Listed below are the calculated density of states near the Fermi level, work function and maximum atomic spin moment of 9 films with (100) faces that contain oxygen. The calculations were done with PBEsol in SIESTA 5.4.2.

| crystal | crystal structure | film | DOS within 0.2 eV of the Fermi level (states/eV per atom) | work function (eV) | max. spin moment of an atom (μB) |
|---|---|---|---|---|---|
| CaVO3(100) | – | 8 Å, O at the surface | 0.278 | 3.55 | 1.000 |
| TiVO4(100) | I-4m2 | 5.6 Å | 0.326 | 4.56 | 0.788 |
| VGeO4(100) | Cmmm | 12.7 Å | 0.251 | 6.17 | 0.940 |
| Cr2SO3(100) | – | 9 Å, S at the surface | 0.354 | 5.61 | 2.367 |
| Cr2SeO3(100) | – | 9 Å, Se at the surface | 0.400 | 5.40 | 2.344 |
| CoSb2O6(100) | P4_2/mnm | 4.7 Å | 0.436 | 6.18 | 2.596 |
| BaFe2S2O(100) | Pmmn | 7.7 Å | 0.452 | 3.29 | 3.027 |
| CrO2(100) | P4_2/mnm | 8.8 Å | 0.364 | 5.88 | 2.176 |
| VO2(100) | P4_2/mnm | 11.3 Å | 0.447 | 5.62 | 1.249 |

The maximum atomic spin moment is largest for BaFe2S2O(100) (3.027 μB) and smallest for TiVO4(100) (0.788 μB). Looking down the table, one sees that the maximum atomic spin moment mostly follows the density of states near the Fermi level: crystals with a higher density of states near the Fermi level usually have a larger maximum atomic spin moment. A comparison of VO2(100) with Cr2SO3(100) runs against this tendency: VO2(100) has a higher density of states near the Fermi level (0.447 states/eV per atom against 0.354 states/eV per atom), and yet its maximum atomic spin moment, 1.249 μB, is smaller than the 2.367 μB of Cr2SO3(100). Although the density of states near the Fermi level of BaFe2S2O(100) (0.452 states/eV per atom) is close to that of VO2(100) (0.447 states/eV per atom), the two differ clearly in maximum atomic spin moment, with 3.027 μB and 1.249 μB.